Calculated elastic constant C13, elastic constant C11 and elastic constant C33 for crystals that contain palladium

Using UPET and PET-OMat-S, we determined the elastic constant C13, elastic constant C11 and elastic constant C33 of 9 crystals that contain palladium. The table summarizes these results.

| crystal | structure | C13 (GPa) | C11 (GPa) | C33 (GPa) |
|---|---|---|---|---|
| Al4NiPd | P4/mmm | 82.75 | 208.93 | 196.9 |
| LiPdPt6 | P4/mmm | 161.17 | 274.08 | 274.4 |
| BaSrHf2Pd4Bi4 | R3m | 35.57 | 108.59 | 70.9 |
| Pd2Pt7 | P-31m | 186.21 | 298.02 | 306.5 |
| PdRuSi4 | R-3m | 132.41 | 168.05 | 179.6 |
| Fe2PdPt | P4mm | 170.39 | 240.97 | 194.5 |
| Al3CuPd3Pt | P4mm | 144.99 | 157.14 | 192.0 |
| NiPd2PtGe2 | P-6m2 | 120.21 | 240.15 | 171.5 |
| PdO | P4_2/mmc | 140.26 | 212.92 | 309.9 |

The elastic constant C13 ranged from 35.57 GPa for BaSrHf2Pd4Bi4 to 186.21 GPa for Pd2Pt7. Crystals with a higher elastic constant C11 mostly showed a higher elastic constant C13 as well.

One deviation concerned NiPd2PtGe2 and Al3CuPd3Pt. Although NiPd2PtGe2 had the higher elastic constant C11, with 240.15 GPa against 157.14 GPa, its elastic constant C13 (120.21 GPa) was lower than that of Al3CuPd3Pt (144.99 GPa). Grouping the crystals showed a mean elastic constant C13 of 156.59 GPa for the 5 that contain platinum, against 97.75 GPa for all others.